Calculations with MACE-MPA-0, carried out in MACE, gave the Debye temperature, elastic constant C12, longitudinal speed of sound and volume per atom of 16 crystals of space group R3m shown in the table.

| crystal | elastic Debye temperature (K) | C12 (GPa) | longitudinal speed of sound (km/s) | volume per atom (Å³) |
|---|---|---|---|---|
| EuTlSeS | 154.1 | 22.56 | 2.7 | 29.24 |
| BiSb7 | 153.0 | 24.37 | 2.9 | 33.04 |
| GaIn4Sb3As2 | 199.1 | 32.14 | 3.6 | 32.28 |
| AlGaBiSb | 207.8 | 34.10 | 3.7 | 31.51 |
| Mg4Te2SeS | 237.8 | 34.59 | 4.5 | 29.65 |
| YSc2Al2P5 | 472.1 | 59.12 | 6.8 | 18.41 |
| GdYO2 | 278.8 | 77.33 | 4.5 | 19.23 |
| Ge2SnC | 295.0 | 79.55 | 4.8 | 19.52 |
| Zn5Cd2O7 | 326.8 | 82.28 | 5.1 | 13.62 |
| NiCu2Ag | 312.1 | 100.37 | 4.5 | 13.37 |
| NbSi6C7 | 874.3 | 126.38 | 10.1 | 11.14 |
| B5P4N | 813.6 | 129.09 | 9.8 | 10.50 |
| Ti4VCN4 | 839.8 | 131.41 | 9.2 | 9.48 |
| TiSi4C5 | 876.9 | 133.24 | 10.4 | 11.12 |
| CoNi2Pd | 445.7 | 147.92 | 5.8 | 12.25 |
| TaNb2VC4 | 683.3 | 185.11 | 8.0 | 10.81 |

With 33.04 Å³, BiSb7 showed the largest volume per atom of all entries. At the other end, the volume per atom of Ti4VCN4 was 9.48 Å³. When the crystals were compared pairwise, the one with the larger volume per atom usually had the lower Debye temperature. An exception was AlGaBiSb, whose volume per atom of 31.51 Å³ exceeded the 29.24 Å³ of EuTlSeS, while its Debye temperature of 207.8 K was higher than the 154.1 K of EuTlSeS. A mean volume per atom of 32.28 Å³ was found for the 3 crystals that contain antimony, against 16.03 Å³ for the others.